Outward shift of the neighbours, maximum shift of a host atom and gap between filled and empty levels of point defects in crystals that contain selenium

Using r2SCAN+D3(BJ) as implemented in VASP, the outward shift of the neighbours, maximum shift of a host atom and gap between filled and empty levels of 8 point defects in crystals that contain selenium were calculated. The results are shown below.

| crystal | crystal structure | defect | mean outward shift of neighbours (Å) | max. shift of a host atom (Å) | gap between filled and empty levels (eV) |
|---|---|---|---|---|---|
| WSeS | P-3m1 | W vacancy (next to 6 S), cell of 35 atoms | 0.04 | 0.3 | 0.04 |
| Hf4TiSe10 | P-3m1 | Se vacancy (site 1 of 5), cell of 44 atoms | 0.30 | 0.3 | 0.00 |
| BiSb3Te3Se3 | Cm | Sb vacancy (next to 4 Se and 2 Te), cell of 29 atoms | 0.10 | 0.6 | 0.00 |
| Ga2SeS | P-6m2 | S-on-Ga antisite (next to 1 Ga and 3 Se), cell of 32 atoms | 0.20 | 0.8 | 0.63 |
| In2TeSe | P3m1 | In vacancy (site 3 of 4), cell of 31 atoms | −0.59 | 1.1 | 0.00 |
| In2SeS | P-3m1 | In-on-S antisite, cell of 32 atoms | 0.01 | 0.2 | 0.00 |
| SiSe2 | Ibam | Se vacancy, cell of 35 atoms | −0.05 | 0.4 | 2.03 |
| W2Se3S | P-6m2 | Se vacancy (site 1 of 3), cell of 35 atoms | −0.09 | 0.1 | 0.59 |

For the crystals listed, the gap between filled and empty levels and the outward shift of the neighbours appear to be unrelated in any clear way.